Calculations with GPAW at the PBEsol level supply the lattice parameter a and density of the 8 crystals of space group P-62m that contain germanium assembled in the table.

| crystal | a (Å) | density (g/cm³) |
|---|---|---|
| Ti6SiGe2 | 6.8564 | 5.416 |
| Ti3Co3SiGe2 | 6.0824 | 6.982 |
| CaCdGe | 7.2198 | 5.592 |
| Mg2Ge | 7.1069 | 3.378 |
| Zr3Co3SiGe2 | 6.3501 | 7.786 |
| CoWGe | 5.9894 | 13.236 |
| Pd2Ge | 6.6702 | 10.716 |
| Hf3Co3SiGe2 | 6.3056 | 11.262 |

At one end of the range of lattice parameters a stands CaCdGe with 7.2198 Å, at the other CoWGe with 5.9894 Å. On the whole, the density and the lattice parameter a move in opposite directions: where the density is higher, the lattice parameter a is usually smaller. A counterexample is provided by Pd2Ge, whose density is higher than that of Ti3Co3SiGe2 (10.716 g/cm³ against 6.982 g/cm³) while its lattice parameter a is larger (6.6702 Å against 6.0824 Å).